The band gap and electron affinity shown for these 11 films that contain nitrogen are calculated values, obtained with MS2 in GPAW 26.7.0. These calculations start from structures that had already been relaxed with PBEsol.

```json
[
  {"crystal": "In2BN3(110)", "crystal structure": "–", "film": "11 Å, B at the surface", "band gap (eV)": 0.281, "electron affinity (eV)": 5.8},
  {"crystal": "Ga5In2N7(110)", "crystal structure": "–", "film": "11 Å, In at the surface", "band gap (eV)": 0.349, "electron affinity (eV)": 4.4},
  {"crystal": "AlIn2N3(110)", "crystal structure": "–", "film": "11 Å, Al at the surface", "band gap (eV)": 0.459, "electron affinity (eV)": 4.9},
  {"crystal": "GaIn2N3(110)", "crystal structure": "–", "film": "11 Å, Ga at the surface", "band gap (eV)": 0.474, "electron affinity (eV)": 5.2},
  {"crystal": "InN(110)", "crystal structure": "–", "film": "11 Å, In at the surface", "band gap (eV)": 0.480, "electron affinity (eV)": 4.8},
  {"crystal": "AlGa2As2N(100)", "crystal structure": "I-4m2", "film": "3.7 Å", "band gap (eV)": 0.630, "electron affinity (eV)": 4.4},
  {"crystal": "Ga2PN(11-20)", "crystal structure": "R3m", "film": "5.3 Å", "band gap (eV)": 0.946, "electron affinity (eV)": 4.4},
  {"crystal": "Ga5B2N7(110)", "crystal structure": "–", "film": "11 Å, B at the surface", "band gap (eV)": 1.527, "electron affinity (eV)": 4.8},
  {"crystal": "GaN(110)", "crystal structure": "–", "film": "11 Å, Ga at the surface", "band gap (eV)": 1.741, "electron affinity (eV)": 4.2},
  {"crystal": "ZnGeN2(010)", "crystal structure": "Pna2_1", "film": "9.6 Å", "band gap (eV)": 1.767, "electron affinity (eV)": 4.3},
  {"crystal": "BN(10-10)", "crystal structure": "wurtzite", "film": "8.8 Å", "band gap (eV)": 4.196, "electron affinity (eV)": 2.3}
]
```

No other crystal in the table reaches the band gap of BN(10-10), 4.196 eV, and none falls below that of In2BN3(110), 0.281 eV. Crystals with a larger band gap tend to have a smaller electron affinity.

One pair that goes against it is InN(110) and Ga5In2N7(110). Although InN(110) has the larger band gap, 0.480 eV compared with 0.349 eV, its electron affinity of 4.8 eV is larger than the 4.4 eV of Ga5In2N7(110). Averaged over the 5 crystals that contain indium, the band gap comes to 0.409 eV. For the others it is 1.801 eV.